Computed surface energy, band gap and ionisation energy across films with (11-20) faces

For 20 films with (11-20) faces, the surface energy, band gap and ionisation energy were calculated with PBE, using VASP 6.6.1, and the results are collected in the table.

```
crystal              crystal structure    film  surface energy (J/m²)  band gap (eV)  ionisation energy (eV)
Ca2ClF3(11-20)                     R3m   3.9 Å                    0.4           5.29                   7.058
MgZrO3(11-20)                      R3c   8.0 Å                    1.4           3.64                   6.557
Zn4CdSeS4(11-20)                   R3m   7.9 Å                    0.3           2.02                   5.926
AlAs(11-20)                   wurtzite   4.0 Å                    0.6           2.01                   5.697
AlGa2AsP2(11-20)                  P3m1   4.0 Å                    0.6           1.92                   5.594
Al2Ga2AsP3(11-20)                  R3m   7.9 Å                    0.7           1.29                   5.461
Al3GaInAs5(11-20)                  R3m   4.1 Å                    0.5           1.81                   5.434
Zn2Hg2TeSe2S(11-20)                R3m  10.7 Å                    0.1           0.82                   5.411
AlGa2In2P5(11-20)                  R3m   6.0 Å                    0.7           0.65                   5.410
Cs2IF(11-20)                      R-3m   9.6 Å                    0.0           3.44                   5.153
Be2Cd2TeS3(11-20)                 P3m1   9.8 Å                   −0.2           1.34                   5.115
AlBPN(11-20)                      P3m1  11.1 Å                    1.2           1.50                   4.974
GaInCu2O4(11-20)                 P-3m1   4.8 Å                    0.8           0.29                   4.702
Ga2InBiAs2(11-20)                 P3m1   6.4 Å                    0.3           0.32                   4.699
GeTe(11-20)                        R3m   8.5 Å                    0.2           0.63                   4.699
Sn3TeSe2(11-20)                  P-3m1   8.7 Å                    0.2           0.76                   4.630
YAl3N4(11-20)                     P3m1   4.9 Å                    1.4           1.56                   4.292
La2SO2(11-20)                    P-3m1   8.1 Å                    0.8           2.54                   4.223
NaLaSeO(11-20)                     R3m  16.0 Å                    0.3           1.69                   3.947
Y3In2N5(11-20)                    R-3m   6.9 Å                    1.7           0.50                   3.597
```

In these data the ionisation energy does not follow the surface energy in any evident way.